This entry records the maximum atomic spin moment and density of states near the Fermi level of 8 point defects in crystals that contain cobalt. The values came from PBE calculations run in SIESTA 5.4.2.

\begin{tabular}{lrrrr}
\hline
crystal & crystal structure & defect & max. spin moment of an atom (μB) & DOS within 0.4 eV of the Fermi level (states/eV per atom) \\
\hline
CoPdO2 & R-3m & Fe-doped, cell of 28 atoms & 1.3 & 0.480 \\
CoNiGe2 & Pmc2\_1 & 25\% Fe, +2\% biaxial strain in the (100) plane & 1.2 & 0.487 \\
MnCoSb4 & P2/m & Cu-doped, cell of 24 atoms & 2.5 & 0.539 \\
FeCo2Sn3 & Pmma & 16.7\% Ge & 1.9 & 0.868 \\
Fe3Co2Ni & P4/mmm & 8.33\% Cu, −3\% biaxial strain in the (001) plane & 2.8 & 0.901 \\
Co & hcp & 6.25\% Fe, −3\% biaxial strain in the (0001) plane & 2.5 & 1.002 \\
CoIr & P4/nmm & 12.5\% Mn & 2.9 & 1.172 \\
Mn2Co3Ni3 & P-4m2 & 8.33\% Cu & 3.1 & 1.302 \\
\hline
\end{tabular}

A larger maximum atomic spin moment tended to go with a higher density of states near the Fermi level in this table. Against this tendency, the density of states near the Fermi level of Fe-doped CoPdO2 (0.480 states/eV per atom) was lower than that of CoNiGe2 with 25% Fe (0.487 states/eV per atom), even though Fe-doped CoPdO2 had the larger maximum atomic spin moment (1.3 μB against 1.2 μB).